Band gap, electron affinity and ionisation energy across films with (010) faces

Let me start with what is in the table: 9 films with (010) faces and their band gap, electron affinity and ionisation energy, each value from a GPAW calculation with HSE06@PBE. Just so it's clear where the structures come from, they had been relaxed with PBE beforehand, not with the method used for these values.

| crystal | crystal structure | film | band gap (eV) | electron affinity (eV) | ionisation energy (eV) |
|---|---|---|---|---|---|
| LuTaO4(010) | C2/c | 16.3 Å | 5.4 | 3.01 | 8.46 |
| HfSiO4(010) | Cmmm | 13.1 Å | 3.5 | 5.01 | 8.50 |
| GeSnO4(010) | P2_12_12 | 7.7 Å | 2.8 | 5.92 | 8.76 |
| ZnCd2SeS2(010) | Imm2 | 4.1 Å | 2.7 | 3.46 | 6.20 |
| Zn2CdSe2S(010) | Cm | 8.1 Å | 2.7 | 3.82 | 6.49 |
| AlGaSe3(010) | Cc | 10.3 Å | 2.6 | 3.98 | 6.55 |
| SiGe5(010) | Imm2 | 6.0 Å, H-capped | 1.9 | 3.22 | 5.09 |
| Al2GaAs2P(010) | Imm2 | 18.0 Å | 1.7 | 3.98 | 5.67 |
| AlGa3As2P2(010) | Cm | 6.0 Å | 1.0 | 4.66 | 5.68 |

If we look down the band gap column, LuTaO4(010) has the largest band gap, 5.4 eV, while AlGa3As2P2(010) has the smallest band gap, 1.0 eV. Most of the time, the crystal with the higher ionisation energy is also the one with the larger band gap. One exception is GeSnO4(010) against LuTaO4(010): GeSnO4(010) has the higher ionisation energy (8.76 eV against 8.46 eV), yet its band gap is smaller, 2.8 eV against 5.4 eV.